Elastic constant C44, elastic constant C12, Debye temperature and Poisson's ratio: values for crystals of three elements

For each of 6 crystals of three elements, the table records the elastic constant C44, elastic constant C12, Debye temperature and Poisson's ratio as calculated with PET-OMat-S in UPET 0.3.1.

| crystal | structure | C44 (GPa) | C12 (GPa) | elastic Debye temperature (K) | Poisson's ratio |
|---|---|---|---|---|---|
| MgCd3Te4 | P-43m | 18 | 29.96 | 159.0 | 0.341 |
| SrAg2S2 | I4_1/amd | 12 | 14.82 | 202.6 | 0.322 |
| Ti6AlNi | Pm-3 | 35 | 69.56 | 403.7 | 0.324 |
| TiTaSi | P-62m | 112 | 95.21 | 430.6 | 0.266 |
| RbNbN2 | R-3m | 43 | 73.51 | 490.8 | 0.233 |
| TiAl10W | P312 | 92 | 56.10 | 546.4 | 0.210 |

The Poisson's ratio ranges from 0.210 for TiAl10W to 0.341 for MgCd3Te4. Crystals with a higher Poisson's ratio tend to have a lower Debye temperature, although the relation is not strict. The tendency does not hold for Ti6AlNi and SrAg2S2. With a Poisson's ratio of 0.324, Ti6AlNi exceeds SrAg2S2 (0.322), while its Debye temperature of 403.7 K is higher than the 202.6 K of SrAg2S2. The Poisson's ratios of SrAg2S2 and Ti6AlNi, 0.322 and 0.324, are nearly equal, whereas their Debye temperatures, 202.6 K and 403.7 K, are distinctly apart.